**Crystals that contain molybdenum: densities of states near the Fermi level**

We calculated the densities of states near the Fermi level of 8 crystals that contain molybdenum with LDA, using CP2K, and the results are listed below. The crystal structures had been relaxed with PBEsol before these calculations. Unlike the other columns, the mean atomic mass is taken from the formula and not from the calculations.

| crystal | DOS within 0.2 eV of the Fermi level (states/eV per atom) | mean atomic mass (u) |
|---|---|---|
| TiMo6 (Fmmm) | 0.711 | 89 |
| MoSi (P2_13) | 0.662 | 62 |
| ZrMoN2 (P-6m2) | 0.545 | 54 |
| ZrTi2MoN4 (R3m) | 0.465 | 42 |
| MoP (P6_3/mmc) | 0.429 | 63 |
| Ti2Mo2CN3 (Imm2) | 0.359 | 43 |
| TiMoN2 (P-3m1) | 0.266 | 43 |
| MoB2 (P6_3/mmc) | 0.200 | 39 |

Crystals with a higher density of states near the Fermi level tend to have a higher mean atomic mass as well, though not in every case. Not every pair follows this. For ZrMoN2 the density of states near the Fermi level is 0.545 states/eV per atom and the mean atomic mass is 54 u. For MoP they are 0.429 states/eV per atom and 63 u. So the higher density of states near the Fermi level here comes with the lower mean atomic mass. TiMo6 comes out on top in density of states near the Fermi level, at 0.711 states/eV per atom, while MoB2 sits at the bottom with 0.200 states/eV per atom.